**Calculated maximum zone-centre phonon frequency without LO shift, mean nearest-neighbour distance and density for elemental crystals**

Listed here are 7 elemental crystals together with their maximum zone-centre phonon frequency without LO shift, mean nearest-neighbour distance and density. The values come from revPBE+D3(BJ) calculations run in CP2K.

```
crystal  structure  max. phonon at Γ, no LO shift (cm⁻¹)  mean nearest-neighbour distance (Å)  density (g/cm³)
La             hcp                                    88                                3.723             6.31
Tl             hcp                                    95                                3.405            11.48
Cd             hcp                                   116                                2.946             8.87
Te          P3_221                                   139                                2.931             6.70
Ag             hcp                                   198                                2.866            10.75
Se          P3_221                                   203                                2.469             5.65
Se          P3_121                                   204                                2.455             5.68
```

Among these crystals, Se (P3_121) has the highest maximum zone-centre phonon frequency without LO shift (204 cm⁻¹) and La the lowest (88 cm⁻¹). Sorted by maximum zone-centre phonon frequency without LO shift, the crystals fall in exactly the reverse order of that by mean nearest-neighbour distance, without exception.